The table below lists the birefringence and mean nearest-neighbour distance of 9 crystals of space group R-3. All values were calculated with PBE in Quantum ESPRESSO 7.5.

\begin{tabular}{lrr}
\hline
crystal & birefringence, extraordinary less ordinary index & mean nearest-neighbour distance (Å) \\
\hline
CdPtF6 & 0.05 & 2.0038 \\
Li8ZrO6 & 0.03 & 1.9442 \\
Cs8BaPbBr12 & 0.01 & 3.3467 \\
KAsF6 & 0.00 & 1.9202 \\
RbAsF6 & 0.00 & 1.9327 \\
BaSnF6 & 0.00 & 2.0763 \\
C & -0.05 & 1.4960 \\
CaSnB2O6 & -0.16 & 1.5540 \\
TiZnO3 & -0.24 & 1.9135 \\
\hline
\end{tabular}

In the birefringence column, the top value is found for CdPtF6 and the bottom value for TiZnO3, 0.05 and -0.24 respectively. In most pairs of crystals, the one with the higher birefringence also has the larger mean nearest-neighbour distance.

The birefringence of CdPtF6 is higher than that of Cs8BaPbBr12, 0.05 compared with 0.01, and still its mean nearest-neighbour distance is smaller: 2.0038 Å for CdPtF6, 3.3467 Å for Cs8BaPbBr12. The tendency is broken by Li8ZrO6 and BaSnF6 as well. Here the higher birefringence belongs to Li8ZrO6, 0.03 as opposed to 0.00, whereas the mean nearest-neighbour distance is smaller for Li8ZrO6 (1.9442 Å) than for BaSnF6 (2.0763 Å).